I used VASP with PBE+U to calculate the net spin moment per atom and formation energy for 6 crystals that contain gadolinium. The table gives the values I obtained. The column with the mean atomic mass only depends on the formula, so it is not a calculated result.

```
crystal    structure  mean atomic mass (u)  net moment per atom (μB)  formation energy (eV/atom)
La3Gd2Ir2       C2/c                159.38                     2.192                       -0.54
Gd10CoSn3   P6_3/mmc                141.97                     5.282                       -0.37
GdAlPt          Pnma                126.44                     2.416                       -1.09
GdPdRhSi2     P4/nmm                 84.55                     1.431                       -0.96
GdVO3         P2_1/c                 51.24                     0.000                       -3.24
GdAgGe2O6       C2/c                 50.64                     0.700                       -2.31
```

- At the top of the range for net spin moment per atom is Gd10CoSn3 with 5.282 μB, and at the bottom is GdVO3 with 0.000 μB.
- In general I found that a higher formation energy goes together with a larger net spin moment per atom, but not in every case.
- For La3Gd2Ir2 and GdAlPt, the relation is reversed. The formation energy of La3Gd2Ir2 is higher (-0.54 eV/atom against -1.09 eV/atom), but its net spin moment per atom is smaller (2.192 μB against 2.416 μB).